# Crystals that contain aluminium: calculated formation energy, density of states near the Fermi level and volume per atom

The table lists the formation energy, density of states near the Fermi level and volume per atom of 10 crystals that contain aluminium, calculated with PBEsol in VASP 6.6.1.

```
crystal            formation energy (eV/atom)  DOS within 0.2 eV of the Fermi level (states/eV per atom)  volume per atom (Å³)
Al2CoNi (Cm)                           -0.525                                                       0.51                11.765
Al4CoNi2Cu (Pmmm)                      -0.550                                                       0.46                11.884
Al4Ni3Cu (P4/mmm)                      -0.576                                                       0.31                12.004
NbAlRhRu (P4mm)                        -0.622                                                       0.64                14.330
Al4NiCu (P4/mmm)                       -0.228                                                       0.34                15.347
Al6Ir (I4/mmm)                         -0.262                                                       0.34                15.618
TaAl5 (R32)                            -0.191                                                       0.21                15.997
Al3Ag2 (P-3m1)                          0.002                                                       0.32                17.464
Zr3Nb2Al (R32)                          0.031                                                       1.16                19.506
Zr2Al (P6_3/mmc)                       -0.370                                                       0.92                19.991
```

Crystals with a higher formation energy generally have a larger volume per atom as well, though not without exception. Al2CoNi does not follow this pattern: its formation energy is higher than that of NbAlRhRu (-0.525 eV/atom against -0.622 eV/atom), yet its volume per atom is smaller (11.765 Å³ against 14.330 Å³). The volume per atom is largest for Zr2Al, at 19.991 Å³, and smallest for Al2CoNi, at 11.765 Å³.